Listed here are 11 crystals that contain yttrium with their band gap, effective electron mass and density. These are calculated values, obtained with PBEsol in VASP 6.6.1, not measurements. The mean atomic mass is given from the formula of each crystal. No calculation of the structure enters it.

```
crystal     structure  band gap (eV)  mean atomic mass (u)  electron mass (mₑ)  density (g/cm³)
Y2Al5N7          R-3m           0.45                 29.34               0.390            4.881
Y2ScGaN4        P-42m           0.51                 43.56               0.289            4.769
YScInN3          I4mm           0.56                 48.45               0.274            6.296
Y2ScAlInN5       Imm2           0.76                 43.46               0.322            5.872
Y2InN3           Immm           1.19                 55.78               0.365            6.728
Y2CuAgO4        P-6m2           2.31                 51.65               0.766            5.498
YAuO2            R-3m           2.56                 79.47               0.381            8.162
Y2WO6            Ccce           2.70                 50.85               2.202            6.683
La3YO6             Pm           3.75                 60.16               1.226            6.533
LaLuYAlO6          R3           3.97                 52.58               0.538            6.631
YAl3F12         Im-3m           7.12                 24.86               0.579            2.977
```

The band gap ranges from 0.45 eV for Y2Al5N7 to 7.12 eV for YAl3F12. As a rule, crystals with a larger band gap also have a larger effective electron mass, though the tendency is not strict. Y2ScAlInN5 and Y2Al5N7 show an exception. The band gap is larger for Y2ScAlInN5 (0.76 eV, against 0.45 eV for Y2Al5N7), yet the effective electron mass of Y2ScAlInN5 is smaller: 0.322 mₑ against 0.390 mₑ. YAl3F12 and Y2WO6 likewise go against the tendency. Of the two, YAl3F12 has the larger band gap (7.12 eV, compared with 2.70 eV for Y2WO6), and still its effective electron mass of 0.579 mₑ is smaller than the 2.202 mₑ of Y2WO6. A mean band gap of 0.69 eV is found for the 5 crystals that contain nitrogen, against 3.74 eV for all other crystals in the table. Whether all of these crystals can be prepared is not something these calculations can answer. Some are known only from calculations.